## Table of Young's modulus, mean nearest-neighbour distance and density for crystals of space group C2/m that contain oxygen

We calculated the Young's modulus, mean nearest-neighbour distance and density of 7 crystals of space group C2/m that contain oxygen. The method was rigid-ion Morse. The program was LAMMPS. The results are collected in the table below. One column is different from the others. The mean atomic mass comes from the formula, not from the calculations.

| crystal | mean atomic mass (u) | Young's modulus (GPa) | mean nearest-neighbour distance (Å) | density (g/cm³) |
|---|---|---|---|---|
| SiGe3O8 | 31.16 | 401.36 | 1.86 | 5.66 |
| Al4SiO8 | 20.31 | 258.08 | 1.73 | 3.65 |
| Al4GeO8 | 23.73 | 252.10 | 1.76 | 4.12 |
| Al4SnO8 | 27.28 | 224.87 | 1.79 | 4.44 |
| TiZnO3 | 32.25 | 205.89 | 1.92 | 4.69 |
| ZrZnO3 | 40.92 | 201.09 | 2.00 | 5.10 |
| ZrO2 | 41.07 | 160.00 | 2.05 | 4.53 |

Which crystal has the highest Young's modulus? The answer is SiGe3O8, with 401.36 GPa. The lowest Young's modulus is found for ZrO2, with 160.00 GPa. The mean atomic mass and the Young's modulus tend to move in opposite directions. Where the mean atomic mass is higher, the Young's modulus is usually lower. A few crystals may not follow this. Here is one exception. The mean atomic mass of SiGe3O8 is 31.16 u, and that of Al4GeO8 is 23.73 u. So SiGe3O8 has the higher mean atomic mass. But the Young's modulus of SiGe3O8 is higher: 401.36 GPa, compared with 252.10 GPa for Al4GeO8.